**Table of gap between filled and empty levels and maximum atomic spin moment for nitrogen-doped crystals**

The values below are calculated, not measured. They give the gap between filled and empty levels and maximum atomic spin moment of 12 nitrogen-doped crystals, from PBEsol runs in SIESTA 5.4.2. The atomic positions and cells had been relaxed with r2SCAN before these runs.

| crystal | crystal structure | defect | gap between filled and empty levels (eV) | max. spin moment of an atom (μB) |
|---|---|---|---|---|
| Li3ClO | Pm-3m | N-doped, cell of 40 atoms | 0.000 | 0.750 |
| MgZn2O3 | P3m1 | N-doped, cell of 24 atoms | 0.000 | 0.607 |
| Zn3Al2S6 | R3 | N-doped, cell of 33 atoms | 1.021 | 0.762 |
| SiO2 | P3_221 | N-doped, cell of 27 atoms | 0.720 | 0.705 |
| Nb4Ag2O11 | R3c | N-doped, cell of 34 atoms | 0.209 | 0.389 |
| In2Ge2O7 | C2/m | N-doped, cell of 33 atoms | 1.098 | 0.728 |
| GeO2 | rutile | N-doped, cell of 24 atoms | 0.644 | 0.709 |
| LuScAl2O6 | P-3m1 | N-doped, cell of 30 atoms | 0.000 | 0.596 |
| Ba3SrMo4O16 | P1 | N-doped, cell of 48 atoms | 0.477 | 0.663 |
| ScZnGaO4 | R3m | N-doped, cell of 28 atoms | 0.000 | 0.601 |
| MgGeSnO5 | Amm2 | N-doped, cell of 48 atoms | 1.109 | 0.786 |
| BaWO4 | I4_1/a | N-doped, cell of 24 atoms | 0.323 | 0.658 |

N-doped MgGeSnO5 has the largest maximum atomic spin moment in the table, 0.786 μB. N-doped Nb4Ag2O11 has the smallest, 0.389 μB. Crystals with a larger gap between filled and empty levels mostly have a larger maximum atomic spin moment as well. There are exceptions. N-doped Li3ClO and N-doped Ba3SrMo4O16 are a counterexample. With 0.477 eV against 0.000 eV, N-doped Ba3SrMo4O16 has the larger gap between filled and empty levels. But its maximum atomic spin moment is smaller: 0.663 μB, against 0.750 μB for N-doped Li3ClO. The same happens with N-doped Nb4Ag2O11 and N-doped MgZn2O3. Here N-doped Nb4Ag2O11 has the larger gap between filled and empty levels (0.209 eV, while N-doped MgZn2O3 has 0.000 eV). Still, N-doped Nb4Ag2O11 has the smaller maximum atomic spin moment: 0.389 μB against 0.607 μB. The maximum atomic spin moment averages 0.741 μB over the 3 crystals that contain germanium. Over the other crystals it averages 0.637 μB.